For 9 sheets that contain tellurium, the density of states near the Fermi level and energy above the bulk were calculated with PBE+D3(BJ), using VASP, and are given below.

```
crystal            form  DOS within 0.2 eV of the Fermi level (states/eV per atom)  energy above the bulk (J/m²)
SrZrTe6    single layer                                                       0.36                          0.54
W3MoTe7S       2 layers                                                       0.27                          0.58
Nb2TeS3        4 layers                                                       0.75                          0.58
TiGePTe2       2 layers                                                       0.45                          0.59
ZrTe2          3 layers                                                       0.32                          0.61
ScNbPTe2       2 layers                                                       0.70                          0.63
TaTeSe         4 layers                                                       0.86                          0.65
TiVMo2Te8  single layer                                                       0.55                          0.74
Pt2TeSe3       2 layers                                                       0.27                          0.80
```

Sorting the crystals by energy above the bulk did not bring the densities of states near the Fermi level into any clear order. Although Nb2TeS3 and TiGePTe2 were almost equal in energy above the bulk (0.58 J/m² and 0.59 J/m²), their density of states near the Fermi level was not: 0.75 states/eV per atom for Nb2TeS3 and 0.45 states/eV per atom for TiGePTe2.